### Ionisation energy, surface energy, band gap and electron affinity of films with (010) faces

In this exercise we look at 16 films with (010) faces. For each one, the ionisation energy, surface energy, band gap and electron affinity were calculated with PBEsol, using SIESTA 5.4.2.

```json
[
  {"crystal": "Sc3AlN4(010)", "crystal structure": "P2_1/m", "film": "6.2 Å", "ionisation energy (eV)": 3.42, "surface energy (J/m²)": 2.81, "band gap (eV)": 1.070, "electron affinity (eV)": 2.35},
  {"crystal": "NaHO(010)", "crystal structure": "P2_1/m", "film": "6.8 Å", "ionisation energy (eV)": 3.89, "surface energy (J/m²)": 0.48, "band gap (eV)": 2.982, "electron affinity (eV)": 0.91},
  {"crystal": "Sn2TeS(010)", "crystal structure": "Cm", "film": "6.4 Å", "ionisation energy (eV)": 4.30, "surface energy (J/m²)": 0.50, "band gap (eV)": 0.163, "electron affinity (eV)": 4.13},
  {"crystal": "Ba2LaNbO6(010)", "crystal structure": "C2/m", "film": "6.1 Å", "ionisation energy (eV)": 4.34, "surface energy (J/m²)": 1.02, "band gap (eV)": 2.778, "electron affinity (eV)": 1.57},
  {"crystal": "MgSnO2(010)", "crystal structure": "P2_1/m", "film": "3.6 Å", "ionisation energy (eV)": 4.60, "surface energy (J/m²)": 0.83, "band gap (eV)": 1.712, "electron affinity (eV)": 2.89},
  {"crystal": "Ge5Te3S2(010)", "crystal structure": "Cm", "film": "4.0 Å", "ionisation energy (eV)": 4.94, "surface energy (J/m²)": 0.28, "band gap (eV)": 1.388, "electron affinity (eV)": 3.55},
  {"crystal": "AlIn2P3(010)", "crystal structure": "Imm2", "film": "12.2 Å", "ionisation energy (eV)": 5.13, "surface energy (J/m²)": 0.74, "band gap (eV)": 1.227, "electron affinity (eV)": 3.91},
  {"crystal": "Al2GaAsP2(010)", "crystal structure": "Imm2", "film": "11.7 Å", "ionisation energy (eV)": 5.23, "surface energy (J/m²)": 1.06, "band gap (eV)": 0.949, "electron affinity (eV)": 4.28},
  {"crystal": "Ga3InN4(010)", "crystal structure": "Cm", "film": "6.5 Å", "ionisation energy (eV)": 5.60, "surface energy (J/m²)": 1.66, "band gap (eV)": 1.350, "electron affinity (eV)": 4.25},
  {"crystal": "PdS2(010)", "crystal structure": "Pbca", "film": "5.6 Å", "ionisation energy (eV)": 5.62, "surface energy (J/m²)": 0.47, "band gap (eV)": 0.628, "electron affinity (eV)": 5.00},
  {"crystal": "MgZn3O4(010)", "crystal structure": "Cm", "film": "6.5 Å", "ionisation energy (eV)": 5.71, "surface energy (J/m²)": 1.35, "band gap (eV)": 1.984, "electron affinity (eV)": 3.73},
  {"crystal": "Si2GeN4(010)", "crystal structure": "P2_1/m", "film": "7.4 Å", "ionisation energy (eV)": 5.76, "surface energy (J/m²)": 2.67, "band gap (eV)": 0.993, "electron affinity (eV)": 4.76},
  {"crystal": "Ge2SiN4(010)", "crystal structure": "P2_1/m", "film": "7.6 Å", "ionisation energy (eV)": 5.78, "surface energy (J/m²)": 2.35, "band gap (eV)": 0.897, "electron affinity (eV)": 4.88},
  {"crystal": "SrSnS3(010)", "crystal structure": "Pnma", "film": "3.9 Å", "ionisation energy (eV)": 6.44, "surface energy (J/m²)": 0.35, "band gap (eV)": 2.542, "electron affinity (eV)": 3.90},
  {"crystal": "HfSnO4(010)", "crystal structure": "Cmmm", "film": "10.2 Å", "ionisation energy (eV)": 6.91, "surface energy (J/m²)": 1.40, "band gap (eV)": 1.187, "electron affinity (eV)": 5.72},
  {"crystal": "CaF2(010)", "crystal structure": "Pmc2_1", "film": "8.3 Å", "ionisation energy (eV)": 7.74, "surface energy (J/m²)": 0.75, "band gap (eV)": 5.724, "electron affinity (eV)": 2.02}
]
```

- If we sort by band gap, CaF2(010) comes out on top with 5.724 eV and Sn2TeS(010) ends up last with 0.163 eV.
- Here the two properties run against each other: where the band gap is larger, the electron affinity is usually smaller.
- An exception appears with HfSnO4(010) and Sn2TeS(010). Although HfSnO4(010) has the larger band gap (1.187 eV against 0.163 eV), its electron affinity of 5.72 eV is larger than the 4.13 eV of Sn2TeS(010).
- Here is one more exception to the tendency. Compare SrSnS3(010) (band gap: 2.542 eV, electron affinity: 3.90 eV) with Sc3AlN4(010) (band gap: 1.070 eV, electron affinity: 2.35 eV). Of the two, SrSnS3(010) has the larger band gap, but its electron affinity is larger.